### Calculated ionisation energy and minimum direct gap for films with (110) faces

This table lists the ionisation energy and minimum direct gap of 10 films with (110) faces. We calculate all values with WC in SIESTA 5.4.2. All structures use geometries that PBEsol relaxed beforehand.

```
crystal        crystal structure              film  ionisation energy (eV)  minimum direct gap (eV)
MgSiAs2(110)               I-42d             8.4 Å                   5.095                     0.90
InAs(110)            zinc blende             8.6 Å                   4.895                     0.96
Ge3Sn(110)                  C2/m   8.0 Å, H-capped                   4.652                     1.13
AlAs(110)            zinc blende            18.1 Å                   5.265                     1.47
GaCuTe2(110)               I-42d             4.2 Å                   4.925                     1.48
SiGe(110)            zinc blende   5.9 Å, H-capped                   4.677                     1.54
GaN(110)             zinc blende             8.1 Å                   5.712                     1.73
SnC(110)             zinc blende  10.7 Å, H-capped                   4.414                     1.80
Mg3Zn2O5(110)             I4/mmm             8.5 Å                   4.638                     2.35
SiC(110)             zinc blende   6.2 Å, H-capped                   5.182                     2.41
```

GaN(110) has the highest ionisation energy in the table, at 5.712 eV, and SnC(110) has the lowest, at 4.414 eV. In these data, the minimum direct gap does not follow the ionisation energy in any clear way.